### Crystals of space group C2/m: longitudinal speed of sound, density and shear modulus

The table gives calculated longitudinal speed of sound, density and shear modulus for 18 crystals of space group C2/m. The calculations were done in UPET 0.3.1 at the PET-OMat-S level. The mean atomic mass in the table is not a calculated result, since it follows directly from the formula.

<table>
<tr><th>crystal</th><th>longitudinal speed of sound (km/s)</th><th>density (g/cm³)</th><th>mean atomic mass (u)</th><th>shear modulus (GPa)</th></tr>
<tr><td>CoIr2Ru3</td><td>5.843</td><td>15.25</td><td>124.43</td><td>184.5</td></tr>
<tr><td>MnNiSb6</td><td>4.148</td><td>7.10</td><td>105.52</td><td>44.7</td></tr>
<tr><td>Fe2Ni4Pt3</td><td>4.150</td><td>13.45</td><td>103.52</td><td>80.8</td></tr>
<tr><td>Sn7TeSe6</td><td>3.466</td><td>5.97</td><td>102.31</td><td>21.4</td></tr>
<tr><td>Ni3Sn2Sb2</td><td>4.171</td><td>8.44</td><td>93.86</td><td>39.1</td></tr>
<tr><td>Mg3Sn2PbSe6</td><td>4.071</td><td>5.52</td><td>82.61</td><td>27.6</td></tr>
<tr><td>CoNi2Sn2S2</td><td>4.328</td><td>6.94</td><td>68.27</td><td>38.4</td></tr>
<tr><td>CsLi2AuS2</td><td>2.237</td><td>3.47</td><td>67.98</td><td>5.4</td></tr>
<tr><td>Zr2HfCN2</td><td>6.909</td><td>9.02</td><td>66.83</td><td>148.5</td></tr>
<tr><td>Fe2Ni2Mo</td><td>5.578</td><td>8.96</td><td>65.01</td><td>67.0</td></tr>
<tr><td>TaV2WC4</td><td>7.008</td><td>10.68</td><td>64.34</td><td>174.5</td></tr>
<tr><td>Zr5TiN6</td><td>7.695</td><td>6.91</td><td>49.00</td><td>128.9</td></tr>
<tr><td>Al5Fe2Ni3</td><td>6.822</td><td>5.91</td><td>42.27</td><td>82.4</td></tr>
<tr><td>Ni3RuSi8</td><td>6.498</td><td>5.04</td><td>41.82</td><td>41.1</td></tr>
<tr><td>Co2PbAs2H2O10</td><td>4.762</td><td>5.48</td><td>37.47</td><td>37.2</td></tr>
<tr><td>WSi3O8</td><td>8.861</td><td>6.07</td><td>33.01</td><td>155.9</td></tr>
<tr><td>V3CN2</td><td>9.220</td><td>6.02</td><td>32.14</td><td>163.6</td></tr>
<tr><td>SiC</td><td>11.185</td><td>3.02</td><td>20.05</td><td>147.2</td></tr>
</table>

The highest longitudinal speed of sound we found belongs to SiC, at 11.185 km/s. The lowest belongs to CsLi2AuS2, at 2.237 km/s. Crystals with a higher shear modulus mostly also have a higher longitudinal speed of sound. This does not hold for CoIr2Ru3 and Zr5TiN6, though: the shear modulus of CoIr2Ru3 is higher (184.5 GPa compared with 128.9 GPa), yet its longitudinal speed of sound is lower than that of Zr5TiN6 (5.843 km/s compared with 7.695 km/s). Zr2HfCN2 (148.5 GPa) and SiC (147.2 GPa) hardly differ in shear modulus. Their longitudinal speeds of sound, however, are 6.909 km/s and 11.185 km/s. For the 3 crystals in the table that contain silicon, the mean longitudinal speed of sound comes to 8.848 km/s. For all the others it is 5.361 km/s.